Table: density, formation energy, mean nearest-neighbour distance and minimum direct gap of crystals of space group P31m

This table covers 18 crystals of space group P31m. It shows density, formation energy, mean nearest-neighbour distance and minimum direct gap. These were computed with r2SCAN, using VASP.

```
crystal	density (g/cm³)	formation energy (eV/atom)	mean nearest-neighbour distance (Å)	minimum direct gap (eV)
GeSn6C5	6.574	0.70	2.227	0.365
SiSn5C6	6.418	0.55	2.053	1.731
Si5SnC6	4.116	-0.15	1.904	2.807
In5BN6	6.860	-0.15	1.914	0.432
YIn5N6	6.448	-0.40	2.172	0.816
ScIn5N6	6.300	-0.42	2.139	0.992
Al3Ga2InAs6	4.588	-0.52	2.469	1.262
Zn6Te5O	5.797	-0.65	2.361	0.440
ZnBe5Cd3Hg3S12	4.931	-0.71	2.270	1.204
Mg3Zn2CdTe6	4.652	-0.80	2.714	1.848
Zn6TeS5	4.503	-0.88	2.358	2.313
Al2GaB3N6	3.980	-0.96	1.646	4.753
Mg5ZnTe6	4.013	-0.97	2.737	2.809
MgZn3Cd2S6	4.023	-1.01	2.379	2.350
Al3Ga2InN6	5.031	-1.05	1.921	2.627
Al6AsN5	3.573	-1.33	1.936	3.504
Ca6Bi3Br2Cl	4.003	-1.54	2.976	1.489
Ca6As3Br2Cl	2.928	-1.83	2.875	2.239
```

As a rule, a higher density comes with a higher formation energy. The rule is not strict. The tendency does not hold for Al3Ga2InN6 and Si5SnC6. The density is 5.031 g/cm³ for Al3Ga2InN6 and 4.116 g/cm³ for Si5SnC6. The formation energy is -1.05 eV/atom for Al3Ga2InN6 and -0.15 eV/atom for Si5SnC6, so lower for Al3Ga2InN6.

The mean formation energy is 0.37 eV/atom for the 3 crystals that contain carbon, and -0.88 eV/atom for the others. The highest formation energy in the table belongs to GeSn6C5. The lowest belongs to Ca6As3Br2Cl.